Computed electron affinity, minimum direct gap and ionisation energy for films with (110) faces that contain oxygen

This section records the electron affinity, minimum direct gap and ionisation energy calculated for 12 films with (110) faces that contain oxygen. All values came from HSE06 calculations carried out in VASP. Prior to these calculations, r2SCAN had been used to relax the crystal structures.

```
crystal        crystal structure    film  electron affinity (eV)  minimum direct gap (eV)  ionisation energy (eV)
PbO2(110)                 rutile  14.1 Å                    7.76                    0.716                    8.45
AuO(110)                  P2_1/c   7.8 Å                    6.38                    0.885                    7.11
GeO2(110)                 rutile  15.6 Å                    5.66                    3.397                    9.02
V2Zn2O7(110)                C2/m  10.1 Å                    4.84                    3.972                    8.68
ZnO(110)               rock salt  15.1 Å                    4.50                    1.713                    6.18
LaBiTe2O(110)             P4/nmm   8.5 Å                    3.90                    0.924                    4.81
ScAsO4(110)             I4_1/amd   7.1 Å                    3.79                    5.216                    9.01
TiO2(110)               I4_1/amd   6.7 Å                    3.79                    3.724                    7.51
LaVO4(110)              I4_1/amd   5.3 Å                    3.27                    4.885                    8.15
MgZnO2(110)               P4/mmm  12.7 Å                    2.54                    4.360                    5.48
ThSiO4(110)             I4_1/amd  12.6 Å                    2.22                    5.880                    8.10
K2O(110)            antifluorite   9.0 Å                    1.23                    1.994                    3.18
```

Crystals with a larger electron affinity tended to have a smaller minimum direct gap. Compared with K2O(110), ScAsO4(110) had a larger electron affinity, 3.79 eV against 1.23 eV, and yet a larger minimum direct gap, 5.216 eV against 1.994 eV, contrary to the tendency.

Another such case was found for GeO2(110) and LaBiTe2O(110). Of the two, GeO2(110) had the larger electron affinity, at 5.66 eV compared with 3.90 eV for LaBiTe2O(110), but its minimum direct gap was larger, at 3.397 eV against 0.924 eV. Of the crystals in the table, PbO2(110) had the largest electron affinity, at 7.76 eV, and K2O(110) the smallest, at 1.23 eV.